## Densities of states near the Fermi level of crystals that contain nitrogen

Quantum ESPRESSO was used with PBE to calculate densities of states near the Fermi level. The calculations cover 11 crystals that contain nitrogen. The table below gives the results. PBEsol was used for an earlier relaxation of the crystal structures. The mean atomic mass is fixed by the composition. The calculations play no part in it.

| crystal | mean atomic mass (u) | DOS within 0.2 eV of the Fermi level (states/eV per atom) |
|---|---|---|
| WMoN (I4_1md) | 97.9 | 0.624 |
| TiWN (Pmn2_1) | 81.9 | 0.494 |
| BaCaIN (Pmm2) | 79.6 | 0.102 |
| Hf2TiN2O (I4/mmm) | 74.8 | 0.466 |
| Al2Ga2Sb3N (P-4m2) | 71.6 | 0.210 |
| ZrHfTiN3 (P3m1) | 59.9 | 0.342 |
| Nb2VCN2 (P-6m2) | 46.1 | 0.420 |
| CrMoN2 (P-3m1) | 44.0 | 0.655 |
| ZrTiVN3 (I4mm) | 38.7 | 0.553 |
| Ti4MoN5 (R-3m) | 35.7 | 0.422 |
| Mg3N (P6_322) | 21.7 | 0.414 |

The mean atomic mass does not follow the density of states near the Fermi level in any clear way here.